This table reports calculated elastic constant C44, band gap, elastic constant C11 and elastic constant C12 for 6 crystals that contain silicon. All values come from PBEsol calculations performed in GPAW 26.7.0.

| crystal | structure | C44 (GPa) | band gap (eV) | C11 (GPa) | C12 (GPa) |
|---|---|---|---|---|---|
| OsSi | P2_13 | 159.01 | 0.49 | 278 | 209.2 |
| RuSi | P2_13 | 141.71 | 0.23 | 328 | 178.7 |
| VIrSi | half-Heusler | 103.35 | 0.15 | 295 | 179.3 |
| Si5Ge | I-4m2 | 71.47 | 0.44 | 177 | 33.2 |
| Si3Sn5 | P-43m | 38.62 | 0.00 | 86 | 39.9 |
| LuIn2Si | P4/mmm | 35.66 | 0.00 | 119 | 56.3 |

A positive relation between band gap and elastic constant C44 is apparent. Crystals whose band gap is larger generally have a higher elastic constant C44, though not in every case. Si5Ge and RuSi go against this tendency. Si5Ge has the larger band gap of the two (0.44 eV against 0.23 eV). Yet its elastic constant C44 is lower: 71.47 GPa against 141.71 GPa.